Calculated density, volume per atom and band gap of crystals that contain phosphorus

The table below lists the density, volume per atom and band gap of 8 crystals that contain phosphorus, calculated with HSE06 in VASP 6.6.1.

```
crystal             density (g/cm³)  volume per atom (Å³)  band gap (eV)
Al2BP3 (Imm2)                   2.5                 17.18           1.57
MgAs3P (Pc)                     4.2                 22.37           0.73
Al2AsP (Pmn2_1)                 3.1                 21.62           2.35
Ga3As2P (I-4m2)                 4.9                 22.01           1.75
Zn2Si2As3P (C2)                 4.4                 20.91           1.84
Ga3CuP2Te2 (P-4m2)              5.2                 23.70           1.18
CuSiPS (R3m)                    3.6                 17.83           1.04
ZnBeGeSnP4 (Ama2)               4.1                 19.95           0.71
```

Band gap and volume per atom do not appear to be related in any clear way here.